**Crystals of three elements compared by mean nearest-neighbour distance and Debye temperature**

The table covers 9 crystals of three elements. For each one it lists the mean nearest-neighbour distance and Debye temperature, as calculated in UPET with PET-OMAD-S.

```
crystal   structure  mean nearest-neighbour distance (Å)  elastic Debye temperature (K)
Ba2GeSn5       Amm2                                3.098                          172.8
La2AlSi        Amm2                                2.860                          227.4
CsGeBr3         R3m                                2.850                          148.4
Cd4Te3Se      P-43m                                2.719                          158.1
SiGeSn2        C2/m                                2.524                          236.3
SiGe3Sn2         Cm                                2.490                          265.0
Ti5SeS3          Cm                                2.451                          449.4
Zn6TeS5        P31m                                2.343                          317.1
LuY2B6         R-3m                                2.120                          675.0
```

In most cases, going to a crystal with a larger mean nearest-neighbour distance brings a lower Debye temperature. The tendency does not hold everywhere. Take Ba2GeSn5 and CsGeBr3: Ba2GeSn5 has the larger mean nearest-neighbour distance, 3.098 Å against 2.850 Å, but its Debye temperature of 172.8 K is higher than the 148.4 K of CsGeBr3. Here is a further case. Compare La2AlSi, whose mean nearest-neighbour distance is 2.860 Å, with Cd4Te3Se, whose mean nearest-neighbour distance is 2.719 Å. Although La2AlSi has the larger mean nearest-neighbour distance, its Debye temperature of 227.4 K is higher than the 158.1 K found for Cd4Te3Se. Of all the crystals listed, Ba2GeSn5 has the largest mean nearest-neighbour distance (3.098 Å) and LuY2B6 the smallest (2.120 Å).